## Densities of states near the Fermi level computed for crystals that contain molybdenum

Here are 14 crystals that contain molybdenum with their densities of states near the Fermi level. The values were calculated with BLYP, using SIESTA 5.4.2. The structures were not relaxed with the same method. That step had been done with r2SCAN beforehand. Only the mean atomic mass is not a calculated value here. It is taken from the formula of each crystal.

```
crystal	structure	DOS within 0.2 eV of the Fermi level (states/eV per atom)	mean atomic mass (u)
IrRu5WMo	Amm2	0.851	122.2
TaW2MoC4	Amm2	0.382	86.6
Ni5IrWMo	Amm2	0.788	95.7
TaW2MoN4	Amm2	0.444	87.6
Co5IrWMo	Amm2	0.794	95.8
Ba2WMoO6	Fm-3m	0.332	65.0
W2Mo	Immm	0.801	154.5
Ta5Mo	Cmmm	1.143	166.8
Cu5IrWMo	Amm2	0.640	98.7
MoGeO2	R-3m	0.338	50.1
TaW2MoP4	Amm2	0.384	96.1
Nb2Mo2CN3	P3m1	0.424	54.0
NbRuMoC	P-6m2	0.634	75.5
Ag2Mo	Immm	0.999	103.9
```

The density of states near the Fermi level ranges from 0.332 states/eV per atom for Ba2WMoO6 up to 1.143 states/eV per atom for Ta5Mo. As a rough guide, the crystals whose density of states near the Fermi level is higher are mostly also the ones whose mean atomic mass is higher. An example that does not fit is NbRuMoC, whose density of states near the Fermi level of 0.634 states/eV per atom is higher than the 0.384 states/eV per atom of TaW2MoP4, while its mean atomic mass, at 75.5 u, is lower than the 96.1 u of TaW2MoP4. Although Ni5IrWMo and W2Mo hardly differ in density of states near the Fermi level (0.788 states/eV per atom, 0.801 states/eV per atom), they differ clearly in mean atomic mass (95.7 u, 154.5 u).